# Computed Poisson's ratio and elastic constant C13 for a set of crystals of space group P-6m2

This table collects the Poisson's ratio and elastic constant C13 of 11 crystals of space group P-6m2. The values come from PET-MAD-S 1.6 calculations carried out in UPET.

\begin{tabular}{lrr}
\hline
crystal & Poisson's ratio & C13 (GPa) \\
\hline
TiTaN2 & 0.2034 & 97.34 \\
ZrHfNb2N4 & 0.2018 & 89.22 \\
TiAlWC & 0.2133 & 98.20 \\
Zr2WMoN4 & 0.4463 & 105.79 \\
K2ZnCdP2 & 0.2273 & 12.35 \\
Nb6AlSiC4 & 0.2645 & 164.78 \\
TiW2CN2 & 0.2104 & 125.43 \\
ScV2IN2 & 0.2841 & 66.45 \\
Sc2TiAgN4 & 0.3795 & 96.42 \\
NbVRuC & 0.3595 & 168.15 \\
La2VMoN4 & 0.2658 & 123.59 \\
\hline
\end{tabular}

Sorting by Poisson's ratio gives no consistent order in elastic constant C13. The highest elastic constant C13 in the table belongs to NbVRuC (168.15 GPa), the lowest to K2ZnCdP2 (12.35 GPa).